# Calculated density, effective electron mass and effective hole mass of crystals that contain arsenic

Below are 8 crystals that contain arsenic with their density, effective electron mass and effective hole mass. The values come from r2SCAN calculations in GPAW 26.7.0.

| crystal | structure | density (g/cm³) | electron mass (mₑ) | hole mass (mₑ) |
|---|---|---|---|---|
| Ga2CdGeAs4 | I-42m | 5.39 | 0.03 | 0.08 |
| GaB3As4 | P-43m | 5.25 | 0.26 | 0.20 |
| AlGa2Sb2As | Imm2 | 5.01 | 0.06 | 0.12 |
| In6AsP5 | C222 | 4.87 | 0.06 | 0.14 |
| Al2Ga2SbAs3 | P3m1 | 4.60 | 0.10 | 0.18 |
| Sr3AlAs3 | Cmce | 4.23 | 0.55 | 0.54 |
| Sc3AgAs2Te2 | P-4m2 | 4.68 | 1.09 | 1.35 |
| Al4As3P | P-43m | 3.38 | 0.30 | 0.29 |

The highest density belongs to Ga2CdGeAs4 (5.39 g/cm³) and the lowest to Al4As3P (3.38 g/cm³). Crystals with a larger effective hole mass mostly have a lower density. GaB3As4 and In6AsP5 go against this: GaB3As4 has the larger effective hole mass (0.20 mₑ against 0.14 mₑ), yet its density is higher (5.25 g/cm³ against 4.87 g/cm³). Averaged over the 4 crystals that contain gallium, the density is 5.06 g/cm³, against 4.29 g/cm³ for the rest. Bear in mind that some of these crystals exist only on paper, and calculations like these cannot tell whether all of them can be made.